This table covers 12 point defects in crystals that contain silicon. Its columns give the maximum gap near the Fermi level and maximum atomic spin moment, computed with r2SCAN using VASP. The structures were relaxed beforehand. That was done with PBEsol.

\begin{tabular}{lrrrr}
\hline
crystal & crystal structure & defect & max. gap near the Fermi level (eV) & max. spin moment of an atom (μB) \\
\hline
SiGe5N8 & F-43m & Ga-doped, cell of 28 atoms & 2.436 & 0.105 \\
Si3Ge3N8 & P-6 & N vacancy (next to 3 Si), cell of 27 atoms & 2.262 & 0.106 \\
HfSiO4 & F-43m & Ga-doped, cell of 24 atoms & 5.152 & 0.114 \\
SiCO4 & C222\_1 & B-doped, cell of 24 atoms & 7.016 & 0.161 \\
ZrSiO4 & Imm2 & 25\% Sb, −1.5\% biaxial strain in the (110) plane & 2.729 & 0.225 \\
Mg2SiSnN4 & I-4 & Mg-on-Si antisite, cell of 40 atoms & 2.316 & 0.248 \\
Si2GeN4 & P2\_1/m & 25\% Sb & 0.651 & 0.301 \\
Y2Si2O7 & C2/m & 25\% Al & 5.233 & 0.355 \\
Si5GeN8 & Pm & 12.5\% C & 2.446 & 0.381 \\
Si3N4 & P6\_3/m & close pair of C dopants, cell of 28 atoms & 2.424 & 0.418 \\
MgSiN2 & Pna2\_1 & Si vacancy, cell of 31 atoms & 2.810 & 0.585 \\
Si2GeSnO8 & C2/m & Si vacancy, cell of 35 atoms & 2.829 & 0.585 \\
\hline
\end{tabular}

Sorting by maximum gap near the Fermi level does not sort the maximum atomic spin moment. The two look unrelated in this set of crystals. Take Ga-doped SiGe5N8 and Si3N4 (close pair of C dopants). The maximum gap near the Fermi level barely differs, 2.436 eV versus 2.424 eV. The maximum atomic spin moment does differ, 0.105 μB versus 0.418 μB.